This table gives outward shift of the neighbours, maximum shift of a host atom and maximum gap near the Fermi level for 10 point defects in crystals that contain aluminium. The values are not measured. They were calculated with PBEsol, using GPAW.

| crystal | crystal structure | defect | mean outward shift of neighbours (Å) | max. shift of a host atom (Å) | max. gap near the Fermi level (eV) |
|---|---|---|---|---|---|
| Al5InN6 | R3 | Al vacancy (site 2 of 3), cell of 23 atoms | 0.2 | 0.21 | 1.8 |
| AlGaAg2Se4 | I-4 | Ag-on-Ga antisite, cell of 32 atoms | 0.1 | 0.16 | 0.6 |
| GaAlP2 | P-4m2 | P-on-Ga antisite, cell of 32 atoms | 0.0 | 0.02 | 0.6 |
| GaAlAs2 | R3m | Al-on-Ga antisite, cell of 28 atoms | 0.0 | 0.01 | 1.0 |
| Al2AsP | R3m | P-on-As antisite, +4.5% biaxial strain in the (0001) plane, cell of 28 atoms | -0.1 | 0.07 | 1.1 |
| Al2SeS | – | S vacancy, sheet, cell of 35 atoms | -0.2 | 0.25 | 1.2 |
| AlGa7As8 | Pm | As vacancy (site 6 of 6), cell of 31 atoms | -0.2 | 0.72 | 0.3 |
| AlGa2As3 | P3m1 | Ga vacancy (site 1 of 2), cell of 23 atoms | -0.3 | 0.34 | 0.7 |
| AlGaInAs3 | Cm | Al vacancy (site 2 of 2), cell of 23 atoms | -0.3 | 0.59 | 0.2 |
| AlIn2P3 | P3m1 | In vacancy (site 2 of 2), cell of 23 atoms | -0.3 | 0.31 | 1.1 |

Crystals with a larger outward shift of the neighbours mostly have a smaller maximum shift of a host atom. This is a tendency, not a strict rule. The tendency does not hold for the Al vacancy in Al5InN6 and the P-on-Ga antisite in GaAlP2. For the Al vacancy in Al5InN6, the outward shift of the neighbours is 0.2 Å and the maximum shift of a host atom is 0.21 Å. For the P-on-Ga antisite in GaAlP2, they are 0.0 Å and 0.02 Å. So the Al vacancy in Al5InN6 has the larger outward shift of the neighbours but the larger maximum shift of a host atom. The maximum shift of a host atom is largest for the As vacancy in AlGa7As8, at 0.72 Å, and smallest for the Al-on-Ga antisite in GaAlAs2, at 0.01 Å.